The table below lists the distance to the site's neighbours and substitution energy of 18 point defects in crystals that contain carbon, calculated with PBEsol in Quantum ESPRESSO 7.5.

<table>
<tr><th>crystal</th><th>crystal structure</th><th>defect</th><th>mean distance to neighbours (Å)</th><th>substitution energy (eV)</th></tr>
<tr><td>Ti2CN</td><td>P4/mmm</td><td>Ge-doped, cell of 32 atoms</td><td>2.3109</td><td>4.3</td></tr>
<tr><td>SiC</td><td>wurtzite</td><td>In-doped, cell of 36 atoms</td><td>2.1320</td><td>4.3</td></tr>
<tr><td>WC</td><td>WC type</td><td>Cl-doped, cell of 36 atoms</td><td>2.3029</td><td>3.2</td></tr>
<tr><td>WSiC2</td><td>P3m1</td><td>As-doped, −0.5% biaxial strain in the (0001) plane, cell of 32 atoms</td><td>2.2513</td><td>2.2</td></tr>
<tr><td>Si3GeC4</td><td>P3m1</td><td>B-doped, cell of 32 atoms</td><td>1.9544</td><td>2.0</td></tr>
<tr><td>TaC</td><td>rock salt</td><td>P-doped, cell of 32 atoms</td><td>2.4056</td><td>1.8</td></tr>
<tr><td>Ti3GeC2</td><td>P6_3/mmc</td><td>Zr-doped, cell of 48 atoms</td><td>2.2516</td><td>0.5</td></tr>
<tr><td>C</td><td>–</td><td>N-doped, sheet, cell of 32 atoms</td><td>1.4055</td><td>0.5</td></tr>
<tr><td>Si7C</td><td>P-43m</td><td>P-doped, cell of 32 atoms</td><td>2.0045</td><td>0.1</td></tr>
<tr><td>Hf2TiC2N</td><td>I4mm</td><td>Zr-doped, cell of 30 atoms</td><td>2.2672</td><td>0.1</td></tr>
<tr><td>Ti4AlInC2</td><td>P-6m2</td><td>S-doped, cell of 32 atoms</td><td>2.2602</td><td>-0.3</td></tr>
<tr><td>ZrTiCN</td><td>R3m</td><td>F-doped, cell of 28 atoms</td><td>2.3702</td><td>-0.7</td></tr>
<tr><td>Si2GeC</td><td>P-4m2</td><td>B-doped, cell of 32 atoms</td><td>2.0395</td><td>-0.8</td></tr>
<tr><td>LaC2</td><td>I4/mmm</td><td>S-doped, cell of 24 atoms</td><td>1.7092</td><td>-1.0</td></tr>
<tr><td>Ti4CN</td><td>I-4m2</td><td>O-doped, cell of 30 atoms</td><td>2.0885</td><td>-1.6</td></tr>
<tr><td>HfMoC</td><td>P31m</td><td>N-doped, cell of 27 atoms</td><td>2.1589</td><td>-1.6</td></tr>
<tr><td>NbSi2C3</td><td>P3m1</td><td>N-doped, cell of 24 atoms</td><td>1.9737</td><td>-1.9</td></tr>
<tr><td>ZrC</td><td>rock salt</td><td>N-doped, cell of 32 atoms</td><td>2.3298</td><td>-2.4</td></tr>
</table>

P-doped TaC has the largest distance to the site's neighbours, 2.4056 Å, and N-doped C the smallest, 1.4055 Å. Sorting by distance to the site's neighbours does not sort the crystals by substitution energy in any clear way, so the two seem unrelated in this table. The defect energies are for neutral defects, with atoms exchanged with the pure elements.